# Films that contain iron, calculated maximum atomic spin moment, surface energy and work function

For 15 films that contain iron, maximum atomic spin moment, surface energy and work function were calculated with PBEsol using GPAW 26.7.0. The results are listed below.

| crystal | crystal structure | film | max. spin moment of an atom (μB) | surface energy (J/m²) | work function (eV) |
|---|---|---|---|---|---|
| FeNiB2(010) | Pmc2_1 | 7.8 Å | 1.14 | 3.1 | 5.180 |
| FeCoB2(100) | Pmn2_1 | 6.0 Å | 1.79 | 3.4 | 5.151 |
| Ta2FeO6(100) | P4_2/mnm | 7.2 Å | 3.43 | 1.1 | 5.135 |
| FeCo(001) | Imma | 15.9 Å | 2.81 | 2.6 | 5.018 |
| FeNi4(100) | C2/m | 10.7 Å | 2.72 | 2.7 | 4.968 |
| LiFe6Ge4(0001) | R-3m | 12.8 Å | 1.93 | 1.7 | 4.886 |
| Fe3Ge(111) | Cu3Au type | 4.1 Å | 2.27 | 1.9 | 4.826 |
| FeRu(001) | Fd-3m | 3.7 Å | 2.47 | 3.0 | 4.718 |
| GaFe3(110) | Fm-3m | 4.0 Å | 2.58 | 2.2 | 4.651 |
| FeMo(010) | Cmme | 4.2 Å | 2.38 | 2.8 | 4.625 |
| Fe3Ni2(001) | Immm | 13.1 Å | 2.59 | 2.6 | 4.575 |
| MnGaFeBi(100) | Pmn2_1 | 6.2 Å | 3.14 | 1.2 | 4.304 |
| FeSn2(101) | I4/mcm | 10.2 Å | 2.00 | 0.9 | 4.232 |
| Fe4Ni(110) | I4/m | 13.3 Å | 2.88 | 3.0 | 4.196 |
| Fe2As(001) | P4/nmm | 17.3 Å | 2.43 | 1.0 | 3.930 |

The data show no consistent pattern between work function and maximum atomic spin moment. For FeCoB2(100) and Ta2FeO6(100), work function is nearly equal at 5.151 eV and 5.135 eV, while maximum atomic spin moment differs clearly, 1.79 μB against 3.43 μB.